Computed maximum atomic spin moment and volume per atom of crystals of space group P-6m2

The table lists maximum atomic spin moment and volume per atom for 10 crystals of space group P-6m2. All values were calculated with PBEsol in Quantum ESPRESSO 7.5.

```
crystal    max. spin moment of an atom (μB)  volume per atom (Å³)
Co3Ag                                 1.738                  12.1
Mn2InSb                               2.422                  18.0
Sc2CoSiN4                             1.081                  11.3
Mn3Ga                                 0.873                  11.3
InFe2Sb                               2.172                  17.4
InCuO2                                0.001                  13.1
MnCN2                                 3.981                  11.0
Fe2CoNi                               2.293                  10.7
FeCo2Ni                               2.284                  10.6
Co3Ir                                 1.774                  11.6
```

The maximum atomic spin moment is largest for MnCN2 and smallest for InCuO2, at 3.981 μB and 0.001 μB respectively. Sorting the table by volume per atom leaves the maximum atomic spin moment without any clear pattern.